**Results for films with (110) faces: work function, mean nearest-neighbour distance and density of states near the Fermi level**

The table lists the work function, mean nearest-neighbour distance and density of states near the Fermi level of 9 films with (110) faces, as calculated with PBEsol in VASP.

| crystal | crystal structure | film | work function (eV) | mean nearest-neighbour distance (Å) | DOS within 0.2 eV of the Fermi level (states/eV per atom) |
|---|---|---|---|---|---|
| TiMo(110) | CsCl type | 4.4 Å | 4.551 | 2.55 | 1.55 |
| AlPt(110) | P2_13 | 3.4 Å | 4.590 | 2.45 | 0.60 |
| PtRh(110) | P4/mmm | 5.8 Å | 5.479 | 2.67 | 1.81 |
| SrPdPtAs2(110) | P4/nmm | 8.9 Å | 3.983 | 2.61 | 0.45 |
| CdSe(110) | rock salt | 12.0 Å | 5.033 | 2.70 | 0.14 |
| CuTe(110) | rock salt | 9.5 Å | 4.670 | 2.62 | 0.47 |
| FeCoNiPt(110) | Pmm2 | 6.3 Å | 5.239 | 2.47 | 0.98 |
| YAl(110) | CsCl type | 7.6 Å | 3.724 | 3.09 | 1.10 |
| ZrTiNbN3(110) | I4mm | 6.6 Å | 2.656 | 2.09 | 0.45 |

No clear connection between the mean nearest-neighbour distance and the work function can be seen among these crystals. The mean nearest-neighbour distance ranges from 2.09 Å for ZrTiNbN3(110) to 3.09 Å for YAl(110).